## Computed band gap, effective hole mass and effective electron mass of crystals that contain chlorine

Each row holds one of 7 crystals that contain chlorine. The columns give the band gap, effective hole mass and effective electron mass, calculated with LDA in CP2K. The crystal structures had been relaxed with r2SCAN before these calculations.

| crystal | band gap (eV) | hole mass (mₑ) | electron mass (mₑ) |
|---|---|---|---|
| Tl2AgBiCl6 (Fm-3m) | 1.375 | 0.397 | 0.4 |
| Rb2AgBiCl6 (Fm-3m) | 1.414 | 0.384 | 0.3 |
| Cs2AgBiCl6 (Fm-3m) | 1.442 | 0.398 | 0.3 |
| Cs4GeSnICl11 (Cm) | 1.504 | 1.311 | 0.5 |
| CsInCl2 (Cmcm) | 1.553 | 0.618 | 0.8 |
| KNaCl2 (Cmcm) | 2.988 | 3.891 | 0.4 |
| CsNaCl2 (Cmcm) | 4.363 | 1.388 | 0.4 |

Crystals with a larger effective hole mass mostly have a larger band gap as well. This is a tendency, and exceptions occur. Against the trend, the band gap of Tl2AgBiCl6 is smaller than that of Rb2AgBiCl6, at 1.375 eV against 1.414 eV. This holds although the effective hole mass of Tl2AgBiCl6 is larger, at 0.397 mₑ against 0.384 mₑ.

The mean band gap is 1.410 eV for the 3 crystals that contain bismuth. It is 2.602 eV for the remaining crystals. CsNaCl2 has the largest band gap, with 4.363 eV. Tl2AgBiCl6 has the smallest, with 1.375 eV.